**Results for crystals of space group I-4m2: formation energy and volume per atom**

Listed are 16 crystals of space group I-4m2 with their formation energy and volume per atom, as calculated in VASP 6.6.1 with PBE.

```
crystal      formation energy (eV/atom)  volume per atom (Å³)
HfTiSiGeO8                        −2.68                 10.91
TaSi2AsO8                         −2.29                 10.83
MgZn4S5                           −0.92                 20.73
Tm2AlNi7As3                       −0.66                 14.76
Ti2Mo2CN                          −0.61                 12.75
Al3As2P                           −0.53                 22.60
SrZnGa2Pd                         −0.51                 20.95
LaPdRuSn2                         −0.51                 22.87
Al5SbAs2P2                        −0.44                 23.62
AlGa2SbN2                         −0.36                 16.40
Ga2InAsP2                         −0.32                 23.62
La3PrMnPt                         −0.29                 29.94
BaReBi2                            0.10                 30.83
SnPb                               0.11                 30.89
Ge5SnPb4                           0.21                 32.76
GeSn3C2                            0.71                 20.33
```

- On the whole, a larger volume per atom went with a higher formation energy in this table.
- The comparison of Al5SbAs2P2 with GeSn3C2 ran the other way. With 23.62 Å³ against 20.33 Å³, Al5SbAs2P2 had the larger volume per atom, yet its formation energy of −0.44 eV/atom was lower than the 0.71 eV/atom of GeSn3C2.
- A mean formation energy of 0.13 eV/atom was found for the 4 crystals that contain tin, and of −0.79 eV/atom for the others.

With PBE, volumes tend to come out slightly too large and densities correspondingly slightly too low.